### Band gap and layer spacing of sheets that contain indium from calculation

Below are 10 sheets that contain indium. Their band gap and layer spacing come from LDA calculations carried out in SIESTA.

<table>
<tr><th>crystal</th><th>form</th><th>band gap (eV)</th><th>layer spacing (Å)</th></tr>
<tr><td>GaIn3Te2Se2</td><td>2 layers</td><td>0.8</td><td>8.4696</td></tr>
<tr><td>GaIn2Te4</td><td>2 layers</td><td>0.0</td><td>14.1616</td></tr>
<tr><td>GaInS2</td><td>2 layers</td><td>1.5</td><td>7.7494</td></tr>
<tr><td>GaIn2S4</td><td>2 layers</td><td>0.0</td><td>12.3835</td></tr>
<tr><td>GaInTeSe</td><td>2 layers</td><td>0.8</td><td>8.2931</td></tr>
<tr><td>In2SeS</td><td>3 layers</td><td>1.0</td><td>8.1123</td></tr>
<tr><td>ZnIn2S4</td><td>2 layers</td><td>0.0</td><td>12.1133</td></tr>
<tr><td>InS</td><td>2 layers</td><td>1.4</td><td>7.8463</td></tr>
<tr><td>Ga2In2SeS3</td><td>2 layers</td><td>1.5</td><td>7.8832</td></tr>
<tr><td>GaInSe2</td><td>4 layers</td><td>0.5</td><td>8.0087</td></tr>
</table>

The band gap and the layer spacing tend to move in opposite directions: a larger band gap usually means a smaller layer spacing. For GaIn3Te2Se2 and GaInSe2, the band gap is 0.8 eV and 0.5 eV, and the layer spacing is 8.4696 Å and 8.0087 Å. Here the crystal with the larger band gap has the larger layer spacing, against the tendency.